# Volume per atom, density, lattice parameter b and lattice parameter c of crystals of space group P2/m that contain sulfur

Using PBE as implemented in the unnamed plane-wave code, we obtain the volume per atom, density, lattice parameter b and lattice parameter c of 11 crystals of space group P2/m that contain sulfur, shown in the table.

<table>
<tr><th>crystal</th><th>volume per atom (Å³)</th><th>density (g/cm³)</th><th>b (Å)</th><th>c (Å)</th></tr>
<tr><td>Pb4TeSeSO</td><td>28.16</td><td>7.99</td><td>4.3413</td><td>7.5117</td></tr>
<tr><td>Pb4Te2SeS</td><td>31.83</td><td>7.79</td><td>4.4818</td><td>7.7650</td></tr>
<tr><td>Pb4TeSeS2</td><td>29.83</td><td>7.65</td><td>4.3855</td><td>7.5989</td></tr>
<tr><td>Pb6Te2SeS3</td><td>30.36</td><td>7.63</td><td>4.4112</td><td>10.8067</td></tr>
<tr><td>Cd4Te2SeS</td><td>25.40</td><td>6.67</td><td>4.1235</td><td>7.2790</td></tr>
<tr><td>NaW2S4</td><td>19.61</td><td>6.28</td><td>3.2678</td><td>7.5018</td></tr>
<tr><td>Sn4Te2SeS</td><td>29.49</td><td>5.92</td><td>4.3741</td><td>7.5770</td></tr>
<tr><td>Ge4Te2SeS</td><td>24.20</td><td>5.63</td><td>4.0953</td><td>7.0956</td></tr>
<tr><td>NaFe2S4</td><td>18.65</td><td>3.34</td><td>3.3984</td><td>6.8179</td></tr>
<tr><td>Nb2S5</td><td>25.28</td><td>3.25</td><td>4.7309</td><td>7.7984</td></tr>
<tr><td>NaCr2S4</td><td>20.10</td><td>3.01</td><td>3.4636</td><td>6.8941</td></tr>
</table>

The data show a broad trend in which the lattice parameter b is larger where the lattice parameter c is larger. NaW2S4 departs from this trend: its lattice parameter c is larger than that of Ge4Te2SeS (7.5018 Å against 7.0956 Å), yet its lattice parameter b is smaller (3.2678 Å against 4.0953 Å). Although the lattice parameter c of NaW2S4 (7.5018 Å) is close to that of Sn4Te2SeS (7.5770 Å), the two differ clearly in lattice parameter b, with 3.2678 Å and 4.3741 Å.